Calculated values of the change in volume per atom and distance to the site's neighbours are reported here for 8 point defects in crystals that contain platinum. All calculations used SevenNet-l3i5 as implemented in SevenNet.

| crystal | crystal structure | defect | change in volume (%) | mean distance to neighbours (Å) |
|---|---|---|---|---|
| Pt2Rh | CdI2 type | 11.1% Pd, +1.5% biaxial strain in the (0001) plane | -0.011 | 2.797 |
| Pt3Rh | Cu3Au type | 8.33% Pd | -0.131 | 2.792 |
| Pt2Si | P31m | Au-doped, cell of 27 atoms | 0.334 | 2.874 |
| Fe3NiPdPt | Amm2 | Co-doped, cell of 36 atoms | -0.721 | 2.642 |
| Al4CuPt | P4/mmm | Cd-doped, cell of 24 atoms | 2.912 | 2.771 |
| PdPt | P4/mmm | 12.5% Fe, −0.75% biaxial strain in the (001) plane | -1.331 | 2.775 |
| PtBiSb | R3 | 25% In | -1.492 | 2.852 |
| NiCu8Pt3 | Pmmm | 6.25% Co | -0.468 | 2.586 |

No clear relation between change in volume per atom and distance to the site's neighbours is evident in this table. In terms of change in volume per atom, Cd-doped Al4CuPt (2.912 %) and PtBiSb with 25% In (-1.492 %) mark the two ends of the range.